The following 7 point defects in crystals that contain fluorine were calculated with PBE, using Quantum ESPRESSO 7.5. For each crystal the table shows the maximum atomic spin moment, gap between filled and empty levels, distance to the site's neighbours and change in volume per atom.

```json
[
  {"crystal": "KMgF3", "crystal structure": "cubic perovskite", "defect": "Cu-doped, cell of 35 atoms", "max. spin moment of an atom (μB)": 0.8, "gap between filled and empty levels (eV)": 0.00, "mean distance to neighbours (Å)": 2.06, "change in volume (%)": 0.6},
  {"crystal": "Cs2NaYF6", "crystal structure": "Fm-3m", "defect": "8.33% S", "max. spin moment of an atom (μB)": 0.7, "gap between filled and empty levels (eV)": 0.41, "mean distance to neighbours (Å)": 2.75, "change in volume (%)": 8.6},
  {"crystal": "CaF2", "crystal structure": "fluorite", "defect": "S-doped, cell of 24 atoms", "max. spin moment of an atom (μB)": 0.6, "gap between filled and empty levels (eV)": 0.77, "mean distance to neighbours (Å)": 2.61, "change in volume (%)": 6.8},
  {"crystal": "ZnF2", "crystal structure": "rutile", "defect": "25% Ag, +1.6% biaxial strain in the (001) plane", "max. spin moment of an atom (μB)": 0.5, "gap between filled and empty levels (eV)": 0.00, "mean distance to neighbours (Å)": 2.25, "change in volume (%)": 5.1},
  {"crystal": "MgHgF4", "crystal structure": "Cmmm", "defect": "O-doped, −0.8% biaxial strain in the (100) plane, cell of 24 atoms", "max. spin moment of an atom (μB)": 0.4, "gap between filled and empty levels (eV)": 0.02, "mean distance to neighbours (Å)": 2.08, "change in volume (%)": 0.6},
  {"crystal": "LiHF2", "crystal structure": "R-3m", "defect": "Cd-doped, cell of 64 atoms", "max. spin moment of an atom (μB)": 0.2, "gap between filled and empty levels (eV)": 0.40, "mean distance to neighbours (Å)": 2.49, "change in volume (%)": 5.7},
  {"crystal": "LiAsF6", "crystal structure": "R-3", "defect": "Sn-doped, cell of 32 atoms", "max. spin moment of an atom (μB)": 0.1, "gap between filled and empty levels (eV)": 0.00, "mean distance to neighbours (Å)": 1.99, "change in volume (%)": 8.1}
]
```

Crystals with a larger distance to the site's neighbours mostly have a larger gap between filled and empty levels as well, though this is a tendency and not a strict rule. Compare Cs2NaYF6 with 8.33% S with S-doped CaF2. Although Cs2NaYF6 with 8.33% S has the larger distance to the site's neighbours (2.75 Å versus 2.61 Å), its gap between filled and empty levels of 0.41 eV is smaller than the 0.77 eV of S-doped CaF2.